Below are 13 crystals of space group I-4. For each, the table gives elastic constant C12, elastic constant C11 and density, calculated with PBEsol in VASP.

```json
[
  {"crystal": "SiPbS4", "C12 (GPa)": 0.76, "C11 (GPa)": 28, "density (g/cm³)": 4.0},
  {"crystal": "InPS4", "C12 (GPa)": 4.84, "C11 (GPa)": 37, "density (g/cm³)": 3.2},
  {"crystal": "In2HgSe4", "C12 (GPa)": 21.83, "C11 (GPa)": 40, "density (g/cm³)": 6.3},
  {"crystal": "ZnGa2Te4", "C12 (GPa)": 24.13, "C11 (GPa)": 53, "density (g/cm³)": 5.7},
  {"crystal": "ZnAlGaSe4", "C12 (GPa)": 29.42, "C11 (GPa)": 62, "density (g/cm³)": 4.8},
  {"crystal": "Be2SiSnSb4", "C12 (GPa)": 40.95, "C11 (GPa)": 91, "density (g/cm³)": 5.2},
  {"crystal": "CdCuAgSiS4", "C12 (GPa)": 70.96, "C11 (GPa)": 101, "density (g/cm³)": 4.6},
  {"crystal": "Ga2CuAuS4", "C12 (GPa)": 72.40, "C11 (GPa)": 109, "density (g/cm³)": 5.6},
  {"crystal": "BAsO4", "C12 (GPa)": -11.97, "C11 (GPa)": 113, "density (g/cm³)": 3.6},
  {"crystal": "Zn4SiGeO8", "C12 (GPa)": 116.10, "C11 (GPa)": 160, "density (g/cm³)": 5.0},
  {"crystal": "InB4Sb4P", "C12 (GPa)": 52.32, "C11 (GPa)": 172, "density (g/cm³)": 6.0},
  {"crystal": "Ga4InN5", "C12 (GPa)": 110.41, "C11 (GPa)": 275, "density (g/cm³)": 6.4},
  {"crystal": "AlGa4N5", "C12 (GPa)": 116.01, "C11 (GPa)": 309, "density (g/cm³)": 5.6}
]
```

Of all the crystals here, AlGa4N5 has the highest elastic constant C11. Its value is 309 GPa. The lowest elastic constant C11 is that of SiPbS4, 28 GPa. As a rule, a higher elastic constant C12 goes with a higher elastic constant C11. Some crystals may not follow it. ZnGa2Te4 goes against this. Its elastic constant C12 is higher than that of BAsO4, 24.13 GPa against -11.97 GPa. Yet its elastic constant C11 is lower: 53 GPa against 113 GPa. A similar elastic constant C12 does not mean a similar elastic constant C11. Zn4SiGeO8 and AlGa4N5 show this: 116.10 GPa and 116.01 GPa, but 160 GPa and 309 GPa.